# Crystals of three elements, with effective electron mass and effective hole mass

Below are 13 crystals of three elements, each with its effective electron mass and effective hole mass as calculated with PBEsol in PySCF 2.15.1. Before these calculations, the structures had been relaxed with r2SCAN.

| crystal | structure | electron mass (mₑ) | hole mass (mₑ) |
|---|---|---|---|
| Cd5Se4S | R3m | 0.05 | 0.14 |
| TaRuBi | half-Heusler | 0.20 | 0.67 |
| TaIrSi | half-Heusler | 0.25 | 0.68 |
| B3Sb2As | P3m1 | 0.29 | 0.22 |
| B3AsP2 | P3m1 | 0.30 | 0.27 |
| Y5GaN6 | P-6m2 | 0.33 | 0.30 |
| B3P2N | P3m1 | 0.39 | 0.31 |
| K2CuSb | Cmcm | 0.41 | 1.31 |
| KIrS2 | P-3m1 | 0.42 | 0.90 |
| GaB3N4 | P-43m | 0.50 | 0.67 |
| Sc5GaN6 | P-6m2 | 0.52 | 0.30 |
| Si2SnC3 | P6_3mc | 0.64 | 0.58 |
| LiSbS2 | P3m1 | 0.81 | 0.15 |

The effective electron mass ranges from 0.05 mₑ for Cd5Se4S up to 0.81 mₑ for LiSbS2. In this table the effective electron mass and the effective hole mass show no clear relation.